**Calculated Debye temperature and volume per atom for crystals of space group P3m1 that contain carbon**

The 16 crystals of space group P3m1 that contain carbon in the table come with their Debye temperature and volume per atom. These are PBEsol results from the unnamed code.

```
crystal	elastic Debye temperature (K)	volume per atom (Å³)
TiNb4CN4	744	10.56
TiAl2W3C2	466	13.09
AlGaCO	532	11.86
HfTiAsC	240	14.39
Ge3Pb2C	211	24.13
SiSnC2	650	13.03
NbAlCO	509	12.42
VMo7C4	602	12.06
VW3CN3	610	9.75
Zr2TaSiC4	388	14.04
ZrNb3Al2C2	574	14.90
ZrHf2C2N	600	12.13
TaAlCN	460	12.40
HfWC	383	13.78
GePb2C	168	24.50
TaNbC	457	13.72
```

In this table, the Debye temperature tends to drop as the volume per atom rises. SiSnC2 breaks the pattern when set beside AlGaCO. Its volume per atom is larger (13.03 Å³ against 11.86 Å³). Its Debye temperature, however, is higher (650 K against 532 K). ZrNb3Al2C2 and TaAlCN are another exception. ZrNb3Al2C2 has the larger volume per atom, with 14.90 Å³ against 12.40 Å³. Yet its Debye temperature is higher, with 574 K against 460 K. The highest Debye temperature in the table belongs to TiNb4CN4, at 744 K. The lowest belongs to GePb2C, at 168 K. Averaged over the 4 crystals that contain nitrogen, the Debye temperature is 604 K. For the rest it is 432 K. Not every crystal here is known to be makeable. Calculations like these cannot settle that. Some exist only on paper.